# Calculated mean nearest-neighbour distance and density of states near the Fermi level for films that contain magnesium

Calculated mean nearest-neighbour distance and density of states near the Fermi level of 8 films that contain magnesium (r2SCAN, VASP).

| crystal | crystal structure | film | mean nearest-neighbour distance (Å) | DOS within 0.2 eV of the Fermi level (states/eV per atom) |
|---|---|---|---|---|
| Mg2Sc(10-10) | P6_3/mmc | 8.3 Å | 3.159 | 1.20 |
| MgZr(11-20) | R-3m | 10.6 Å | 2.985 | 0.89 |
| BaMg2(10-10) | P6_3/mmc | 17.0 Å | 3.339 | 0.86 |
| MgAl2Cu(001) | Cmcm | 3.5 Å | 2.511 | 0.71 |
| YMgTl(10-10) | P-62m | 12.9 Å | 3.006 | 0.58 |
| MgReN2(11-20) | P6_3/mmc | 5.8 Å | 2.011 | 0.50 |
| MgZn2(001) | C2/c | 4.8 Å | 2.739 | 0.42 |
| MgAlB4(100) | Immm | 6.1 Å | 1.894 | 0.27 |

On the whole, the density of states near the Fermi level is higher where the mean nearest-neighbour distance is larger. Compared with Mg2Sc(10-10), BaMg2(10-10) has the larger mean nearest-neighbour distance (3.339 Å against 3.159 Å), yet its density of states near the Fermi level of 0.86 states/eV per atom is lower than the 1.20 states/eV per atom of Mg2Sc(10-10). At 1.20 states/eV per atom, the density of states near the Fermi level of Mg2Sc(10-10) is the highest density of states near the Fermi level in the table. At 0.27 states/eV per atom, that of MgAlB4(100) is the lowest density of states near the Fermi level.